Table of maximum zone-centre phonon frequency without LO shift and density for crystals that contain indium

The table below lists maximum zone-centre phonon frequency without LO shift and density for 12 crystals that contain indium, calculated with PBEsol in GPAW. The mean atomic mass column is derived from the formula and was not calculated.

| crystal | structure | mean atomic mass (u) | max. phonon at Γ, no LO shift (cm⁻¹) | density (g/cm³) |
|---|---|---|---|---|
| LiInS2 | Pmmm | 46.47 | 326.8 | 3.193 |
| CaIn2Si2 | P4mm | 65.18 | 327.4 | 4.000 |
| Al2InAs2P | I-4m2 | 58.27 | 397.6 | 4.092 |
| K2GaInSe4 | I-42m | 72.33 | 255.0 | 4.520 |
| Al2Ga3InAs6 | P31m | 68.96 | 360.6 | 4.822 |
| InSbS2 | P-6m2 | 75.17 | 282.2 | 4.989 |
| InBAsP | P3m1 | 57.88 | 693.0 | 5.052 |
| In3SbAsP | Cm | 95.35 | 306.2 | 5.463 |
| GaInTeS | Pmn2_1 | 86.05 | 295.7 | 5.740 |
| InAuSb2 | P3m1 | 138.83 | 173.7 | 7.467 |
| In4CuAg | I422 | 105.12 | 195.9 | 8.574 |
| LiInPtSn | F-43m | 108.89 | 286.6 | 10.165 |

Of all entries, InBAsP shows the highest maximum zone-centre phonon frequency without LO shift and InAuSb2 the lowest: 693.0 cm⁻¹ against 173.7 cm⁻¹. Crystals with a higher mean atomic mass mostly have a lower maximum zone-centre phonon frequency without LO shift. In3SbAsP and K2GaInSe4 run against this tendency. In3SbAsP has the higher mean atomic mass, 95.35 u against 72.33 u, yet its maximum zone-centre phonon frequency without LO shift is higher: 306.2 cm⁻¹ against 255.0 cm⁻¹. Al2InAs2P and InBAsP have nearly the same mean atomic mass, 58.27 u and 57.88 u, but clearly different maximum zone-centre phonon frequency without LO shift: 397.6 cm⁻¹ against 693.0 cm⁻¹. Averaged over the 3 crystals that contain phosphorus, maximum zone-centre phonon frequency without LO shift is 465.6 cm⁻¹. Over the other crystals it is 278.2 cm⁻¹. Whether each of these crystals can actually be made is not settled by calculations of this kind. Some of them exist only on paper.